## A look at band gaps in crystals of space group Cm

Calculations with TASK, run in GPAW, supplied the band gaps of the 6 crystals of space group Cm collected in the table below. Before these calculations, the crystal structures had been relaxed with a different method, PBE+D3(BJ). One column stands apart: the mean atomic mass is read off the formula, not obtained from the calculations. The calculations leave aside whether these crystals can all be synthesised, and indeed some of them are known only on paper.

```
crystal      band gap (eV)  mean atomic mass (u)
AlInS3                2.08                    48
Hf2Sn2Se3S5           0.21                    83
Sb6Te4Se3S2           0.32                   103
Sb3AsTe3Se3           0.23                   106
W4TeSe7               1.16                   118
Bi6Te4Se3S2           0.85                   138
```

The band gap spans a range from 0.21 eV for Hf2Sn2Se3S5 up to 2.08 eV for AlInS3. Knowing the mean atomic mass of a crystal here says little about its band gap, as the two do not follow each other in any clear way.